Computed volumes per atom of crystals with the half-Heusler structure

Here are 7 crystals with the half-Heusler structure with their volumes per atom. None of these numbers were measured. They come from revPBE calculations run in Quantum ESPRESSO. Unlike the other values, the mean atomic mass is fixed by the formula alone.

| crystal | mean atomic mass (u) | volume per atom (Å³) |
|---|---|---|
| YPtBi | 164.32 | 25.94 |
| MnAuSb | 124.56 | 23.03 |
| ZrPdSn | 105.45 | 22.05 |
| HfPdSn | 134.54 | 21.91 |
| MnPtSb | 123.93 | 20.67 |
| MnNiSb | 78.46 | 17.77 |
| TiCoSb | 76.19 | 17.36 |

YPtBi has the largest volume per atom in the table, at 25.94 Å³. TiCoSb has the smallest, at 17.36 Å³. The mean atomic mass and the volume per atom tend to rise together. Where the mean atomic mass is higher, the volume per atom is usually larger too.

Not every crystal fits. HfPdSn has a higher mean atomic mass than MnAuSb, 134.54 u against 124.56 u. Yet its volume per atom is smaller, 21.91 Å³ against 23.03 Å³. On average, the volume per atom is 19.71 Å³ for the 4 crystals that contain antimony, and 23.30 Å³ for the others.

The volumes here come from revPBE, which usually makes them slightly larger than measured. The densities are therefore slightly too low.